This screening covered 9 crystals of space group Amm2. Their band gaps were computed with HSE06 in the unnamed plane-wave code and are collected in the table. The crystal structures used here had been relaxed beforehand with PBEsol. Keep in mind that the mean atomic mass is taken from the formula and is not an output of the calculations.

| crystal | mean atomic mass (u) | band gap (eV) |
|---|---|---|
| NbGaPb2O6 | 67.30 | 3.10 |
| WPbO5 | 67.29 | 1.82 |
| Ca4InAuN2 | 62.51 | 0.00 |
| TiTaNbN3 | 60.62 | 0.00 |
| B4Sb3As | 60.43 | 1.24 |
| MoPbO5 | 54.73 | 1.09 |
| Zr2HfTiO8 | 44.73 | 4.37 |
| K2TaVO6 | 40.61 | 3.34 |
| TiFeNiO5 | 30.30 | 0.00 |

Mean band gap: 2.29 eV for the 6 crystals that contain oxygen, 0.41 eV for all others. Across the table, the mean atomic mass does not follow the band gap in any obvious way. Some of the crystals considered here exist only on paper, and calculations like these do not show which of them can be made.